# Maximum shift of a host atom, outward shift of the neighbours and defect formation energy of point defects in crystals that contain boron

Using SevenNet-0 in SevenNet, we computed the maximum shift of a host atom, outward shift of the neighbours and defect formation energy of 10 point defects in crystals that contain boron. The table summarizes what came out.

\begin{tabular}{lrrrrr}
\hline
crystal & crystal structure & defect & max. shift of a host atom (Å) & mean outward shift of neighbours (Å) & defect formation energy (eV) \\
\hline
Ga3BAs4 & P-43m & As-on-B antisite, cell of 32 atoms & 0.387 & 0.387 & 0.317 \\
BN & zinc blende & N vacancy, cell of 31 atoms & 0.221 & 0.221 & 3.490 \\
ThRu2B2 & Fddd & Th vacancy, cell of 29 atoms & 0.139 & 0.004 & 3.522 \\
ReB2 & P6\_3/mmc & B-on-Re antisite, cell of 54 atoms & 0.210 & 0.019 & 5.652 \\
WB2 & P6\_3/mmc & W vacancy, cell of 47 atoms & 0.122 & -0.047 & 1.139 \\
Fe2B & I4/mcm & B-on-Fe antisite, cell of 24 atoms & 0.184 & -0.006 & 3.120 \\
Ga3B2As5 & R3m & B-on-As antisite (site 4 of 5), cell of 30 atoms & 0.373 & -0.326 & 2.628 \\
Ni2B & I4/mcm & Ni-on-B antisite, cell of 24 atoms & 0.141 & 0.098 & 2.287 \\
AlFe2B2 & Cmmm & Al-on-Fe antisite, cell of 25 atoms & 0.122 & 0.072 & 0.845 \\
YB6 & Pm-3m & B vacancy, cell of 27 atoms & 0.273 & -0.053 & 0.528 \\
\hline
\end{tabular}

There is no clear connection here between maximum shift of a host atom and defect formation energy. The defects are neutral, and their energies are for atoms exchanged with the pure elements.